Calculated mean nearest-neighbour distance and band gap of single layers

The table lists mean nearest-neighbour distance and band gap for 11 single layers, calculated with PBE+D4 in CP2K 2026.2.

| crystal | mean nearest-neighbour distance (Å) | band gap (eV) |
|---|---|---|
| AlB2N3 | 1.52 | 4.0 |
| SbPO4 | 1.64 | 4.0 |
| BP | 1.85 | 0.9 |
| GaN | 1.86 | 2.2 |
| Ga2SeS | 2.41 | 2.3 |
| InS | 2.54 | 1.8 |
| Ga2Bi2Te2SeS3 | 2.64 | 0.5 |
| As2Te2Se | 2.65 | 0.9 |
| InBi2SbS6 | 2.67 | 1.0 |
| In2Te3 | 2.94 | 0.0 |
| Bi2Te3 | 3.10 | 1.0 |

Mean band gap: 0.6 eV for the 4 crystals that contain tellurium, 2.3 eV for the others. Broadly, a crystal with a larger band gap has a smaller mean nearest-neighbour distance. One case against the tendency is Bi2Te3 versus Ga2Bi2Te2SeS3: band gap 1.0 eV against 0.5 eV, but mean nearest-neighbour distance 3.10 Å against 2.64 Å, so the mean nearest-neighbour distance of Bi2Te3 is larger. Compared with BP, InS too has a larger band gap (1.8 eV to 0.9 eV) and yet a larger mean nearest-neighbour distance (2.54 Å to 1.85 Å).